**Calculated density of states near the Fermi level and Fermi velocity of elemental crystals**

The table lists the density of states near the Fermi level and Fermi velocity of 12 elemental crystals, calculated with WC in FLEUR MaX-R8.1. Crystal structures were relaxed beforehand with r2SCAN.

| crystal | structure | DOS within 0.2 eV of the Fermi level (states/eV per atom) | mean Fermi velocity (×10⁵ m/s) |
|---|---|---|---|
| Sn | hcp | 0.53 | 12.063 |
| Ta | fcc | 1.24 | 5.572 |
| Lu | hcp | 1.71 | 3.054 |
| Pt | I4/mmm | 1.13 | 6.552 |
| Ti | fcc | 1.74 | 3.364 |
| Si | I4_1/amd | 0.35 | 12.602 |
| Pd | I4/mmm | 1.52 | 4.168 |
| Cu | hcp | 0.33 | 9.506 |
| In | I4/mmm | 0.45 | 14.733 |
| Ti | hcp | 1.17 | 2.645 |
| Sn | fcc | 0.54 | 14.477 |
| Rh | I4/mmm | 1.51 | 5.213 |

No crystal in the table exceeds Ti (fcc) in density of states near the Fermi level (1.74 states/eV per atom), and none falls below Cu (0.33 states/eV per atom). The table shows a broad inverse relation between Fermi velocity and density of states near the Fermi level: a higher Fermi velocity usually accompanies a lower density of states near the Fermi level. A deviation: Pd has Fermi velocity 4.168 ×10⁵ m/s and density of states near the Fermi level 1.52 states/eV per atom, while Ti (hcp) has Fermi velocity 2.645 ×10⁵ m/s and density of states near the Fermi level 1.17 states/eV per atom. Although the Fermi velocity of Pd is higher, its density of states near the Fermi level is higher.